## Results for crystals of space group P4/mmm: density and volume per atom

The table lists the density and volume per atom of 8 crystals of space group P4/mmm, which we calculate with PBEsol in GPAW 26.7.0.

```
crystal,density (g/cm³),volume per atom (Å³)
NaYAsBr,4.54,24.4
NaAgICl,4.74,25.7
ZrGa5Co,7.51,15.8
Sr5AlAg4,5.19,28.7
La2In8Co,7.95,23.8
CsK2Na,1.41,69.1
FeCu,8.70,11.4
Al9Ni2Pt,5.39,14.3
```

FeCu has the highest density in the table, 8.70 g/cm³, and CsK2Na has the lowest density, 1.41 g/cm³. In most cases, a larger volume per atom goes with a lower density. Sr5AlAg4 and NaYAsBr go against this tendency: Sr5AlAg4 has the larger volume per atom (28.7 Å³ against 24.4 Å³), yet its density is higher, 5.19 g/cm³ against 4.54 g/cm³. For Sr5AlAg4 the volume per atom is larger than for NaYAsBr, yet the density is higher. This follows from the mean atomic mass, 89.7 u against 66.7 u. A second exception involves La2In8Co and Al9Ni2Pt: La2In8Co has the larger volume per atom (23.8 Å³ against 14.3 Å³), yet its density is higher than that of Al9Ni2Pt (7.95 g/cm³ against 5.39 g/cm³). The heavier atoms of La2In8Co explain why it is denser than Al9Ni2Pt even with more room per atom: the mean atomic mass is 114.1 u, compared with 46.3 u. Among the crystals that contain sodium, 3 in all, the mean density is 3.56 g/cm³. For the rest it is 6.95 g/cm³.